## Maximum gap near the Fermi level and maximum atomic spin moment in a set of point defects in crystals that contain oxygen

Here we have 9 point defects in crystals that contain oxygen, and for each of them the maximum gap near the Fermi level and maximum atomic spin moment as calculated with r2SCAN. The calculations were run in Quantum ESPRESSO 7.5. The crystal structures were relaxed beforehand with PBEsol.

| crystal | crystal structure | defect | max. gap near the Fermi level (eV) | max. spin moment of an atom (μB) |
|---|---|---|---|---|
| TiO2 | P4_2/mnm | V-doped, cell of 24 atoms | 1.1 | 0.8 |
| BaZrO3 | cubic perovskite | 16.7% N | 1.9 | 0.7 |
| BaSrTi2O6 | R3m | 16.7% N | 0.3 | 0.7 |
| BaSrHf2O6 | Cmmm | 16.7% N | 1.5 | 0.6 |
| NaHO | P2_1/m | 25% F, +0.75% biaxial strain in the (010) plane | 2.1 | 0.4 |
| KYSO | Pmm2 | K vacancy, cell of 31 atoms | 1.3 | 0.3 |
| NaNO2 | Imm2 | Zr-doped, cell of 32 atoms | 1.5 | 0.3 |
| LaTaO4 | Cmc2_1 | Hf-doped, cell of 24 atoms | 3.7 | 0.1 |
| Ba3Zr2O7 | I4/mmm | O vacancy (site 2 of 3), cell of 23 atoms | 2.9 | 0.0 |

Of all the crystals listed, Hf-doped LaTaO4 has the largest maximum gap near the Fermi level (3.7 eV) and BaSrTi2O6 with 16.7% N the smallest (0.3 eV). As a rule, though not a strict one, the crystals with a larger maximum gap near the Fermi level are those with a smaller maximum atomic spin moment. The tendency does not always hold. For BaZrO3 with 16.7% N the maximum gap near the Fermi level is 1.9 eV, for the K vacancy in KYSO it is 1.3 eV. The maximum atomic spin moment of BaZrO3 with 16.7% N is 0.7 μB, which is larger than the 0.3 μB of the K vacancy in KYSO.